The following table collects calculated density, formation energy and bulk modulus for 7 crystals of space group Pm. We obtain them with PBEsol in VASP.

| crystal | density (g/cm³) | formation energy (eV/atom) | bulk modulus (GPa) |
|---|---|---|---|
| GaIn3SbP3 | 5.0 | -0.14 | 61 |
| AlGa3P2N2 | 4.5 | -0.45 | 119 |
| GaAl3As4 | 4.1 | -0.39 | 72 |
| Mg2ZnCdTe4 | 4.8 | -0.59 | 41 |
| AlIn3As2P2 | 4.8 | -0.27 | 65 |
| In4AsP3 | 5.0 | -0.19 | 64 |
| Ga2In2SbAsP2 | 5.1 | -0.20 | 62 |

The formation energy ranges from -0.59 eV/atom for Mg2ZnCdTe4 to -0.14 eV/atom for GaIn3SbP3. As a rule, the formation energy is higher where the density is higher. The tendency does not hold for Mg2ZnCdTe4 and GaAl3As4. Although Mg2ZnCdTe4 has a higher density (4.8 g/cm³ against 4.1 g/cm³), its formation energy is lower than that of GaAl3As4 (-0.59 eV/atom against -0.39 eV/atom). On average, the formation energy is -0.20 eV/atom for the 4 crystals that contain indium and -0.48 eV/atom for the rest.